## Comparison of crystals that contain oxygen by band gaps

The table lists the band gaps of 12 crystals that contain oxygen, calculated with MS2 in GPAW. Geometries come from a separate, earlier relaxation with r2SCAN. Unlike the other columns, the mean atomic mass comes from the formula, not from the calculations.

```
crystal    structure  mean atomic mass (u)  band gap (eV)
SiGeO4          P2_1                    27           4.96
MgGeO3           R-3                    29           4.42
Lu3GaO6           R3                    69           3.93
Ca2TaBiO6       Amm2                    57           3.26
Ba3WO6           R-3                    69           3.23
Bi2O3        P-42_1c                    93           1.70
ZnRh2O4       spinel                    48           1.53
GeSnO4          Cmmm                    43           1.41
CO2           rutile                    15           0.91
CaZnO2         P-6m2                    34           0.77
InCuW2O8        C2/c                    56           0.70
CoO        rock salt                    37           0.00
```

No consistent trend links the mean atomic mass to the band gap here. The band gap ranges from 0.00 eV for CoO to 4.96 eV for SiGeO4. A mean band gap of 3.60 eV is found for the 3 crystals that contain germanium, compared with 1.78 eV for all others.